Calculated shear modulus and mean nearest-neighbour distance of crystals of the NiAs type that contain nitrogen

The shear modulus and mean nearest-neighbour distance given below for 6 crystals of the NiAs type that contain nitrogen were obtained from PET-MAD-S 1.6 calculations performed with UPET. The mean atomic mass requires no calculation, being determined by the composition of each crystal.

| crystal | mean atomic mass (u) | shear modulus (GPa) | mean nearest-neighbour distance (Å) |
|---|---|---|---|
| AlN | 20 | 189.4 | 2.0322 |
| MoN | 55 | 130.1 | 2.1696 |
| TaN | 97 | 185.3 | 2.2088 |
| ZrN | 53 | 166.0 | 2.2938 |
| InN | 64 | 47.9 | 2.3496 |
| YN | 51 | 89.2 | 2.4691 |

On the whole, the shear modulus tends to be lower where the mean nearest-neighbour distance is larger. TaN and MoN provide a counterexample. The mean nearest-neighbour distance of TaN is larger (2.2088 Å against 2.1696 Å), but the shear modulus of TaN is higher (185.3 GPa against 130.1 GPa). The values of shear modulus span the interval between 47.9 GPa, for InN, and 189.4 GPa, for AlN.